# Results for crystals that contain gallium: minimum direct gap and effective hole mass

Here the calculated minimum direct gap and effective hole mass are shown for 10 crystals that contain gallium. The values come from PBE calculations carried out in GPAW 26.7.0. The mean atomic mass is taken from the formula of each crystal and does not come from the calculations.

| crystal | minimum direct gap (eV) | hole mass (mₑ) | mean atomic mass (u) |
|---|---|---|---|
| AlGaO3 (R3m) | 2.7 | 0.75 | 29 |
| K3GaSe3 (P2_1/c) | 2.2 | 1.95 | 61 |
| Al3GaS6 (R3) | 2.0 | 0.65 | 34 |
| AlGa3P4 (Cm) | 1.5 | 0.28 | 45 |
| AlGaIn2O6 (Cm) | 1.4 | 3.55 | 42 |
| Al2GaAs3 (I-4m2) | 1.1 | 0.17 | 58 |
| Al4GaSbP4 (Cm) | 0.7 | 0.35 | 42 |
| Sc2GaIn2Sb5 (Imm2) | 0.6 | 0.44 | 100 |
| Ga2Tl2Te3Se (Fmm2) | 0.5 | 0.52 | 126 |
| Cs4NbGaBr12 (R-3m) | 0.4 | 2.42 | 92 |

In this table, the minimum direct gap and the effective hole mass show no clear relation to each other. The effective hole mass ranges from 0.17 mₑ for Al2GaAs3 to 3.55 mₑ for AlGaIn2O6. Whether each of these crystals can be made is not something these calculations show, and some exist only on paper.